# Table: net spin moments per atom of crystals that contain cobalt

Below: net spin moments per atom for 17 crystals that contain cobalt, as calculated with PBEsol in SIESTA. The calculations started from structures already relaxed with r2SCAN. The mean atomic mass in the table was not calculated in these runs. It follows from the formula.

| crystal | structure | net moment per atom (μB) | mean atomic mass (u) |
|---|---|---|---|
| TiCoO3 | R-3 | 0.60 | 31 |
| TiCo2SnO6 | R3 | 0.60 | 38 |
| La2TiCoO6 | Fm-3m | 0.30 | 48 |
| Mn4Fe8CoNi3 | I4mm | 2.28 | 56 |
| TiTaCoRu | P4mm | 0.37 | 97 |
| Co7Pt | Fm-3m | 1.50 | 76 |
| Ba2CoMoO6 | Fm-3m | 0.30 | 53 |
| HfCo | CsCl type | 0.36 | 119 |
| Mn2AlCo | F-43m | 1.82 | 49 |
| Ga2CoO4 | spinel | 0.43 | 37 |
| Ti2CoNiO6 | R3 | 0.50 | 31 |
| Co2As2O7 | C2/m | 0.55 | 35 |
| CoPt | P4/mmm | 1.13 | 127 |
| Mg2ZnCoF8 | P-1 | 0.25 | 27 |
| Nb2MnCo3 | P6_3/mmc | 0.37 | 70 |
| CoS2 | Pa-3 | 0.31 | 41 |
| HfVCo2 | P4/mmm | 0.76 | 87 |

Across these crystals, the net spin moment per atom showed no clear dependence on the mean atomic mass. The largest net spin moment per atom in the table was found for Mn4Fe8CoNi3, at 2.28 μB. The smallest net spin moment per atom was that of Mg2ZnCoF8, at 0.25 μB.